**Density, net spin moment per atom and volume per atom for a set of crystals of three elements**

The entries in the table are the density, net spin moment per atom and volume per atom of 6 crystals of three elements, computed with optB88-vdW in SIESTA 5.4.2. The mean atomic mass is simply obtained from the formula, whereas the other values come from the calculations.

| crystal | structure | density (g/cm³) | net moment per atom (μB) | volume per atom (Å³) | mean atomic mass (u) |
|---|---|---|---|---|---|
| FeCoO4 | P2/m | 4.982 | 0.5 | 9.9 | 29.8 |
| CdCoSe2 | P-4m2 | 5.657 | 0.7 | 24.2 | 82.3 |
| Mn2TeSe | P-6m2 | 6.110 | 0.0 | 21.5 | 79.1 |
| CaIrO3 | Cmcm | 8.060 | 0.1 | 11.5 | 56.1 |
| MnCo2Ni | P4/mmm | 8.913 | 0.9 | 10.8 | 57.9 |
| Zr2FePd3 | R-3m | 9.130 | 0.3 | 16.9 | 92.9 |

Crystals with a higher mean atomic mass tend to have a larger volume per atom as well, although the trend is not without exceptions. MnCo2Ni and CaIrO3 go against this trend. MnCo2Ni has the higher mean atomic mass of the two (57.9 u against 56.1 u), yet its volume per atom, 10.8 Å³, is smaller than that of CaIrO3, 11.5 Å³. The largest volume per atom in the table belongs to CdCoSe2 (24.2 Å³), the smallest to FeCoO4 (9.9 Å³).